The band gaps of crystals that contain oxygen

Using r2SCAN in VASP 6.6.1, we calculated the band gaps of 11 crystals that contain oxygen, and the results are collected in the table below. Before any of these values were calculated, the structures were relaxed using PBEsol. The mean atomic mass in the table is not a calculated result, but follows directly from each formula.

| crystal | band gap (eV) | mean atomic mass (u) |
|---|---|---|
| AgBiO2 (C2/m) | 1.4 | 87.2 |
| Cu4Hg2GeSnO8 (Amm2) | 0.0 | 60.9 |
| BaZrO3 (Imma) | 3.8 | 55.3 |
| HfSO (P2_13) | 3.3 | 75.5 |
| Cd4SiSnO8 (I-4) | 1.5 | 51.7 |
| Cs6Cu2SO (P-3m1) | 2.0 | 97.3 |
| ZnSiO3 (Ibam) | 4.0 | 28.3 |
| BaMoSO2 (P4/mmm) | 0.0 | 59.5 |
| ZrSiGe2O8 (P3m1) | 4.0 | 32.7 |
| Pb2TeSeO6 (Pm) | 2.8 | 71.7 |
| NaTiO3 (P4mm) | 0.0 | 23.8 |

The mean atomic mass and the band gap show no clear relation to each other here. A mean band gap of 3.2 eV for the 3 crystals that contain silicon compares with 1.7 eV for all the others.